**Calculated density of states near the Fermi level and formation energy of crystals that contain silver**

For each of 8 crystals that contain silver, density of states near the Fermi level and formation energy are given. These were obtained with r2SCAN, run in GPAW 26.7.0. It is not shown by calculations of this kind that all these crystals can be made. Some have only been described on paper.

```
crystal,DOS within 0.2 eV of the Fermi level (states/eV per atom),formation energy (eV/atom)
SrGaAg2 (R-3m),0.45,-0.27
TaAg3 (Cu3Au type),1.73,0.70
Ni2Cu3AgSn2 (Pmm2),0.42,0.06
AgPt2IrMo4 (Pmm2),0.63,-0.09
AgAu (WC type),0.27,-0.06
InAgAuPd (F-43m),0.31,-0.26
AlAg8 (I4/mmm),0.26,-0.01
AgB (P6_3/mmc),0.22,0.46
```

Of all entries, TaAg3 has the highest formation energy (0.70 eV/atom) and SrGaAg2 the lowest (−0.27 eV/atom). In this table, the formation energy does not follow the density of states near the Fermi level in any clear way.